Table of Debye temperature, Poisson's ratio and elastic constant C12: crystals of space group P3m1

The table gives Debye temperature, Poisson's ratio and elastic constant C12 for 10 crystals of space group P3m1, calculated with PET-OMat-S in UPET.

| crystal | elastic Debye temperature (K) | Poisson's ratio | C12 (GPa) |
|---|---|---|---|
| Ga2InP3 | 358.52 | 0.256 | 41 |
| Ta3NbCo8 | 406.76 | 0.297 | 139 |
| In2BSb2As | 216.89 | 0.304 | 31 |
| CoNi3Cu8Ag4 | 320.33 | 0.342 | 116 |
| Cd6TeSe4S | 182.98 | 0.342 | 33 |
| VGaSnC | 295.51 | 0.343 | 75 |
| Hg4Te2SeS | 139.54 | 0.343 | 31 |
| MgCdAsCl | 183.16 | 0.347 | 34 |
| ZnCuSeS | 257.58 | 0.355 | 56 |
| CdSnTeSe | 128.76 | 0.363 | 39 |

The 3 crystals that contain tellurium have a mean elastic constant C12 of 34 GPa. The others average 70 GPa. On the whole, the Debye temperature is higher where the elastic constant C12 is higher. CdSnTeSe and In2BSb2As are an exception. The elastic constant C12 of CdSnTeSe, 39 GPa, exceeds that of In2BSb2As, 31 GPa, yet the Debye temperature of CdSnTeSe is lower: 128.76 K against 216.89 K.